# Calculated maximum zone-centre phonon frequency without LO shift, mean nearest-neighbour distance and minimum optical phonon frequency of crystals of three elements

For a first look at crystals of three elements, the table shows the maximum zone-centre phonon frequency without LO shift, mean nearest-neighbour distance and minimum optical phonon frequency of 9 of them, as calculated with MACE-MPA-0 in MACE 0.3.16.

| crystal | max. phonon at Γ, no LO shift (cm⁻¹) | mean nearest-neighbour distance (Å) | min. optical phonon at Γ (cm⁻¹) |
|---|---|---|---|
| ZnSiN2 (P3m1) | 962.9 | 1.795 | 162 |
| LiScO2 (P4_12_12) | 618.9 | 1.984 | 35 |
| Y2CoO4 (I4/mmm) | 686.0 | 2.040 | −82 |
| InHgO2 (P6_3/mmc) | 476.2 | 2.251 | −83 |
| Zr3CN2 (C2/m) | 538.0 | 2.303 | 120 |
| Ti2AlB (P6_3/mmc) | 469.8 | 2.358 | 85 |
| Fe2CoNi (Pmm2) | 234.4 | 2.486 | 128 |
| Ni3Ag2Sn2 (Cm) | 214.9 | 2.555 | 55 |
| In3Ni4Ag3 (P2/m) | 207.8 | 2.613 | 29 |

If you compare the maximum zone-centre phonon frequency without LO shift with the minimum optical phonon frequency, no clear pattern shows up in this table. InHgO2 and Ti2AlB are close in maximum zone-centre phonon frequency without LO shift, 476.2 cm⁻¹ against 469.8 cm⁻¹, yet they differ clearly in minimum optical phonon frequency, −83 cm⁻¹ against 85 cm⁻¹. Of all the crystals in the table, ZnSiN2 has the highest minimum optical phonon frequency, 162 cm⁻¹, and InHgO2 has the lowest, −83 cm⁻¹.

Phonon tables like this one list imaginary frequencies as negative values. Whenever one appears, the structure is not stable in this form.